The distance to the site's neighbours and substitution energy shown here were obtained from PBEsol calculations in VASP 6.6.1 for 10 tin-doped crystals.

| crystal | crystal structure | defect | mean distance to neighbours (Å) | substitution energy (eV) |
|---|---|---|---|---|
| Al3GaO6 | R3 | Sn-doped, cell of 40 atoms | 2.1699 | 6.5 |
| GaAlN2 | P3m1 | Sn-doped, cell of 32 atoms | 2.1072 | 3.4 |
| InAlN2 | P3m1 | Sn-doped, +1.6% biaxial strain in the (0001) plane, cell of 36 atoms | 2.1448 | 3.1 |
| Al5Rh4Ir | P4/m | Sn-doped, cell of 30 atoms | 2.6370 | 2.1 |
| Al5GaAs6 | Pmm2 | Sn-doped, cell of 24 atoms | 2.6072 | 1.9 |
| AlSb | zinc blende | Sn-doped, cell of 32 atoms | 2.6381 | 1.0 |
| BaCu2As2 | I4/mmm | Sn-doped, cell of 25 atoms | 2.6179 | 0.5 |
| In2BiSb | – | Sn-doped, sheet, cell of 24 atoms | 3.1322 | 0.3 |
| AlIn5N6 | Cm | Sn-doped, cell of 36 atoms | 2.1020 | 0.3 |
| IrO2 | P4_2/mnm | Sn-doped, cell of 24 atoms | 2.0419 | −2.0 |

The substitution energy ranged from −2.0 eV for Sn-doped IrO2 to 6.5 eV for Sn-doped Al3GaO6. No clear relation between substitution energy and distance to the site's neighbours could be seen in this table. For the 3 crystals that contain gallium, the mean substitution energy came to 3.9 eV, compared with 0.8 eV for all the others.